The lattice parameter a and density of crystals of space group P4/mmm that contain selenium

For each of 6 crystals of space group P4/mmm that contain selenium, the table gives the lattice parameter a and density as calculated with PW91 in VASP. Volumes from PW91 tend to be a little larger than measured, which makes the densities a little too low.

\begin{tabular}{lrr}
\hline
crystal & a (Å) & density (g/cm³) \\
\hline
Sr2TiNbSe6 & 5.08 & 4.99 \\
GePbSe2 & 4.23 & 6.80 \\
SnPbSe2 & 4.34 & 6.96 \\
ZrPbSeO2 & 4.18 & 7.05 \\
CdPbSe2 & 4.24 & 7.37 \\
HfRuSe4 & 4.46 & 7.84 \\
\hline
\end{tabular}

There is no evident connection here between lattice parameter a and density. Of the crystals listed, Sr2TiNbSe6 has the largest lattice parameter a (5.08 Å) and ZrPbSeO2 the smallest lattice parameter a (4.18 Å).